Quantum ESPRESSO calculations at the LDA level gave the band gaps of the 9 crystals of space group P2/m listed here. Structure relaxation was done separately, with r2SCAN. Unlike the other columns, the mean atomic mass follows directly from the formula.

```
crystal    band gap (eV)  mean atomic mass (u)
TaNb4Ru5             0.0                105.79
CsKPtC2              0.6                 78.22
Ta5NbV2C8            0.0                 74.73
HfCd4SnO8            0.9                 62.49
Hf3Ti5N8             0.0                 55.43
IrRu3O8              0.0                 51.95
TaNbO5               2.7                 50.55
TaVO5                1.0                 44.56
SiSn3O8              1.4                 42.68
```

- Crystals with a higher mean atomic mass mostly have a smaller band gap.
- CsKPtC2 runs against this: its mean atomic mass is higher than that of Hf3Ti5N8 (78.22 u against 55.43 u), but its band gap is larger (0.6 eV against 0.0 eV).
- Another pair runs against the tendency: HfCd4SnO8 has the higher mean atomic mass (62.49 u, against 51.95 u for IrRu3O8) but the larger band gap (0.9 eV, against 0.0 eV).
- The band gap averages 1.2 eV over the 5 crystals that contain oxygen and 0.1 eV over all others.